For 13 crystals that contain lead, elastic constant C12, Debye temperature and mean nearest-neighbour distance were calculated with MACE-MPA-0 using MACE. The results are given below.

```
crystal              C12 (GPa)  elastic Debye temperature (K)  mean nearest-neighbour distance (Å)
YPb3 (Cu3Au type)        43.27                            121                                 3.45
RbPb2AsBr2 (P-6m2)       18.25                            139                                 3.24
MoPb2 (P6_422)           36.75                            185                                 2.99
Al8InPb3 (P-3m1)         40.58                            120                                 2.88
Ga4SiPb (R3m)            34.06                            119                                 2.73
BaPbSO2 (P4/mmm)         50.34                            246                                 2.49
BaSrPb2O6 (P4/mmm)       55.86                            346                                 2.33
Ba2Hf3PbO9 (P4/mmm)      97.19                            439                                 2.26
HfTaPb2O6 (Fm-3m)        99.04                            336                                 2.21
Ge2PbC (R3m)             43.64                            218                                 2.19
Sc2SnPbO6 (R3)          121.01                            414                                 2.12
MgPbO3 (R3c)             93.50                            420                                 2.09
SrAl2PbO6 (P4/mmm)      108.00                            447                                 2.07
```

Crystals with a higher Debye temperature tend to have a higher elastic constant C12 as well. RbPb2AsBr2 and Al8InPb3 do not follow this tendency. RbPb2AsBr2 has the higher Debye temperature (139 K against 120 K), but its elastic constant C12 is lower (18.25 GPa against 40.58 GPa). Mean Debye temperature: 378 K for the 7 crystals that contain oxygen, 150 K for the remaining ones. The highest Debye temperature in the table belongs to SrAl2PbO6 (447 K), the lowest to Ga4SiPb (119 K).